# Results for crystals that contain calcium: band gap, Debye temperature and heat capacity at 300 K

Below are band gap, Debye temperature and heat capacity at 300 K for 16 crystals that contain calcium, as obtained from calculations with PBEsol in VASP.

<table>
<tr><th>crystal</th><th>band gap (eV)</th><th>elastic Debye temperature (K)</th><th>isobaric heat capacity at 300 K (J/(K·mol of atoms))</th></tr>
<tr><td>CaNi2P2 (I4/mmm)</td><td>0.00</td><td>541.3</td><td>23.04</td></tr>
<tr><td>CaPd2P2 (I4/mmm)</td><td>0.00</td><td>376.4</td><td>23.88</td></tr>
<tr><td>CaGe2 (CdI2 type)</td><td>0.00</td><td>294.9</td><td>24.13</td></tr>
<tr><td>CaPd2 (cubic Laves)</td><td>0.00</td><td>304.4</td><td>24.68</td></tr>
<tr><td>SrCaPd4P4 (Cmmm)</td><td>0.00</td><td>371.8</td><td>24.12</td></tr>
<tr><td>CaAuSb (half-Heusler)</td><td>0.00</td><td>226.6</td><td>24.78</td></tr>
<tr><td>Ca3Tl2Cd (P-3m1)</td><td>0.00</td><td>200.3</td><td>25.35</td></tr>
<tr><td>Sr2CaBi2 (P-3m1)</td><td>0.15</td><td>151.6</td><td>25.12</td></tr>
<tr><td>Ca3BiN (Pm-3m)</td><td>0.31</td><td>367.5</td><td>23.20</td></tr>
<tr><td>Ca2Mg3CdSb4 (Cm)</td><td>0.56</td><td>264.7</td><td>24.21</td></tr>
<tr><td>SrCaBrN (P2/m)</td><td>1.92</td><td>333.2</td><td>23.58</td></tr>
<tr><td>BaCaS2 (P4/mmm)</td><td>2.01</td><td>318.3</td><td>24.57</td></tr>
<tr><td>Ca2NCl (R-3m)</td><td>2.24</td><td>473.6</td><td>22.60</td></tr>
<tr><td>CaSeO4 (I4_1/a)</td><td>3.39</td><td>453.6</td><td>18.93</td></tr>
<tr><td>CaTiO3 (R-3)</td><td>3.68</td><td>595.8</td><td>19.34</td></tr>
<tr><td>CaMgC2O6 (R-3)</td><td>5.03</td><td>603.2</td><td>15.75</td></tr>
</table>

The highest heat capacity at 300 K in the table belongs to Ca3Tl2Cd (25.35 J/(K·mol of atoms)), the lowest to CaMgC2O6 (15.75 J/(K·mol of atoms)). Crystals with a higher Debye temperature tend to have a lower heat capacity at 300 K.

The tendency does not hold for CaNi2P2 compared with CaSeO4. With Debye temperature values of 541.3 K and 453.6 K, their heat capacities at 300 K are 23.04 J/(K·mol of atoms) and 18.93 J/(K·mol of atoms), so the heat capacity at 300 K of CaNi2P2 is higher. Likewise, CaPd2P2 has a higher Debye temperature than Ca3BiN (376.4 K against 367.5 K) and yet a heat capacity at 300 K that is higher (23.88 J/(K·mol of atoms) against 23.20 J/(K·mol of atoms)). Separating the 3 crystals that contain oxygen from the others gives mean heat capacities at 300 K of 18.01 J/(K·mol of atoms) and 24.10 J/(K·mol of atoms), respectively.